The maximum shift of a host atom and outward shift of the neighbours of sulfur vacancies in crystals that contain sulfur

Collected here are the maximum shift of a host atom and outward shift of the neighbours of 9 sulfur vacancies in crystals that contain sulfur, as obtained from PET-MAD-S 1.6 calculations in UPET.

| crystal | crystal structure | defect | max. shift of a host atom (Å) | mean outward shift of neighbours (Å) |
|---|---|---|---|---|
| ZnCd6S7 | Cm | S vacancy (site 6 of 7), cell of 27 atoms | 0.691 | −0.307 |
| Zn2Cd2SeS3 | Pm | S vacancy (site 3 of 3), cell of 31 atoms | 0.686 | −0.296 |
| Cd4HgS5 | R3m | S vacancy (site 1 of 5), cell of 29 atoms | 0.673 | −0.294 |
| MgZn2S3 | I-4m2 | S vacancy (next to 4 Zn), cell of 29 atoms | 0.570 | −0.269 |
| ZnS | R3m | S vacancy (site 3 of 5), cell of 39 atoms | 0.602 | −0.253 |
| ZrWCS | P-6m2 | S vacancy (next to 6 W), cell of 31 atoms | 0.084 | −0.010 |
| ZrSn3S8 | R-3m | S vacancy (next to 3 Sn), cell of 23 atoms | 0.461 | 0.064 |
| Ni3S4 | Fd-3m | S vacancy, cell of 27 atoms | 0.333 | 0.136 |
| BaTaS3 | P6_3/mmc | S vacancy, cell of 29 atoms | 0.264 | 0.238 |

Among these crystals, the largest outward shift of the neighbours belongs to the S vacancy in BaTaS3 (0.238 Å) and the smallest outward shift of the neighbours to the S vacancy in ZnCd6S7 (−0.307 Å). In most cases, a crystal with a larger maximum shift of a host atom has a smaller outward shift of the neighbours. Compared with the S vacancy in ZrWCS, the S vacancy in Ni3S4 has the larger maximum shift of a host atom (0.333 Å against 0.084 Å). Even so, its outward shift of the neighbours is larger: 0.136 Å against −0.010 Å. A mean outward shift of the neighbours of −0.281 Å is found for the 4 crystals that contain zinc, compared with 0.027 Å for the others.